## Ionisation energy, band gap and electron affinity computed for films with (010) faces

This table contains calculated values of ionisation energy, band gap and electron affinity for 9 films with (010) faces. The calculations used PBEsol+D3 and were carried out in GPAW 26.7.0. The geometries are those obtained from an earlier relaxation with PBE.

```
crystal           crystal structure    film  ionisation energy (eV)  band gap (eV)  electron affinity (eV)
CaMgC4(010)                      Cm   3.7 Å                     6.7            3.2                    3.59
GaIn2AsP2(010)                 Imm2   8.3 Å                     5.1            0.9                    4.13
GaIn4As5(010)                  Imm2  10.8 Å                     4.8            0.6                    4.23
AlGa3As2P2(010)                  Cm   9.9 Å                     5.2            0.9                    4.29
Ga2Te3(010)                      Cc  19.3 Å                     4.9            0.6                    4.36
Zn3CdHg2Se6(010)                 Cm   6.3 Å                     5.7            1.3                    4.42
Sb4Te3Se3(010)                 C2/m   6.2 Å                     4.7            0.2                    4.46
LiBC5(010)                     Amm2  11.5 Å                     5.1            0.3                    4.78
SnSiO4(010)                    Cmmm   9.8 Å                     7.1            1.2                    5.84
```

The data show a tendency for a larger band gap to go with a higher ionisation energy. GaIn4As5(010) and LiBC5(010) deviate from this tendency. GaIn4As5(010) has the larger band gap of the two (0.6 eV against 0.3 eV), yet its ionisation energy is lower than that of LiBC5(010) (4.8 eV against 5.1 eV).